### Numerical experiment: band gap, volume per atom and formation energy of crystals of space group Pmc2_1 that contain oxygen

PBE calculations in VASP supplied the band gap, volume per atom and formation energy of the 10 crystals of space group Pmc2_1 that contain oxygen in the following table. Unlike the other quantities, the mean atomic mass requires no calculation beyond the formula.

| crystal | mean atomic mass (u) | band gap (eV) | volume per atom (Å³) | formation energy (eV/atom) |
|---|---|---|---|---|
| TaNbO5 | 50.6 | 2.698 | 17.8 | -2.73 |
| ZrGeO4 | 38.0 | 2.097 | 11.9 | -2.37 |
| MgZnSi2O6 | 24.2 | 4.375 | 8.5 | -2.31 |
| SrMgC2O6 | 23.2 | 4.274 | 11.7 | -2.11 |
| MgZnO2 | 30.4 | 2.028 | 12.3 | -2.06 |
| TaNbAs2O10 | 41.7 | 2.743 | 16.3 | -2.00 |
| WGeO5 | 48.1 | 2.220 | 14.9 | -1.76 |
| MgZnSn2O6 | 42.3 | 1.481 | 11.4 | -1.75 |
| MgZnGe2O6 | 33.1 | 2.219 | 9.6 | -1.75 |
| MnZnO2 | 38.1 | 0.000 | 13.0 | -1.37 |

TaNbO5 shows the largest volume per atom in the table (17.8 Å³), MgZnSi2O6 the smallest (8.5 Å³). The mean atomic mass and the volume per atom broadly go together: crystals whose mean atomic mass is higher mostly have a larger volume per atom. An exception is MgZnSn2O6: its mean atomic mass is higher than that of MgZnO2 (42.3 u against 30.4 u), yet its volume per atom is smaller (11.4 Å³ against 12.3 Å³). The same holds for MgZnGe2O6 relative to SrMgC2O6. Its mean atomic mass is higher (33.1 u against 23.2 u), while its volume per atom is smaller (9.6 Å³ against 11.7 Å³). A mean volume per atom of 10.7 Å³ is found for the 5 crystals that contain magnesium, and of 14.8 Å³ for the rest.